The table lists the ionisation energy, mean nearest-neighbour distance and surface energy of 8 films that contain oxygen, calculated with PBE in VASP.

| crystal | crystal structure | film | ionisation energy (eV) | mean nearest-neighbour distance (Å) | surface energy (J/m²) |
|---|---|---|---|---|---|
| La4S5O(010) | Cm | 6.4 Å | 4.6 | 2.61 | 0.66 |
| LaLuO3(100) | P2_1/m | 11.9 Å | 5.2 | 2.24 | 0.62 |
| SrHfO3(100) | I4/mcm | 11.6 Å | 5.9 | 2.13 | 1.16 |
| ScInO3(11-20) | R3c | 8.2 Å | 6.5 | 2.06 | 1.24 |
| HfO2(100) | P4_2/nmc | 5.4 Å | 4.8 | 2.06 | 1.72 |
| Mg3ZnO4(11-20) | P3m1 | 6.6 Å | 5.5 | 1.93 | 1.20 |
| GeSnO4(010) | P2_1/c | 5.0 Å | 7.6 | 1.86 | 1.03 |
| HfGeO4(001) | I4_1/a | 7.9 Å | 7.5 | 1.85 | 0.88 |

Of the crystals listed, GeSnO4(010) has the highest ionisation energy, at 7.6 eV, and La4S5O(010) the lowest, at 4.6 eV. In most cases, a crystal with a larger mean nearest-neighbour distance has a lower ionisation energy. SrHfO3(100) has a larger mean nearest-neighbour distance than HfO2(100) (2.13 Å against 2.06 Å). Its ionisation energy, at 5.9 eV, is nevertheless higher than the 4.8 eV of HfO2(100).